## Results for crystals of four elements: effective electron mass and minimum direct gap

The following table contains calculated effective electron mass and minimum direct gap for 12 crystals of four elements. The calculations were done with WC in GPAW. The crystal structures had been relaxed with PBE before these calculations.

```
crystal,electron mass (mₑ),minimum direct gap (eV)
MgCd2Se2S (Imm2),0.117,1.03
MgCd5Se3S3 (P3m1),0.092,0.66
AlGaBAs3 (C222_1),0.332,1.07
YGa2B3N6 (P3m1),1.824,1.12
AlGaBN3 (C222_1),0.370,3.38
Al4Ga3As6P (Cm),0.076,1.10
Li2NbAsO6 (R-3),0.734,2.82
Cd2PbSe2S (Imm2),0.367,1.66
KSbN2O8 (R-3),0.892,2.17
MgZnCdO3 (P3m1),0.188,0.95
Li2AlAgN2 (Pmn2_1),0.305,0.38
AlGaBSb3 (C222_1),0.065,0.46
```

In general, the effective electron mass is larger where the minimum direct gap is larger, though not in every case. For Al4Ga3As6P and Li2AlAgN2, the trend is reversed: Al4Ga3As6P has the larger minimum direct gap of the two (1.10 eV and 0.38 eV), but the effective electron mass of Al4Ga3As6P (0.076 mₑ) is smaller than that of Li2AlAgN2 (0.305 mₑ). Although their minimum direct gaps are almost equal, at 1.12 eV for YGa2B3N6 and 1.10 eV for Al4Ga3As6P, the effective electron mass differs clearly: 1.824 mₑ against 0.076 mₑ.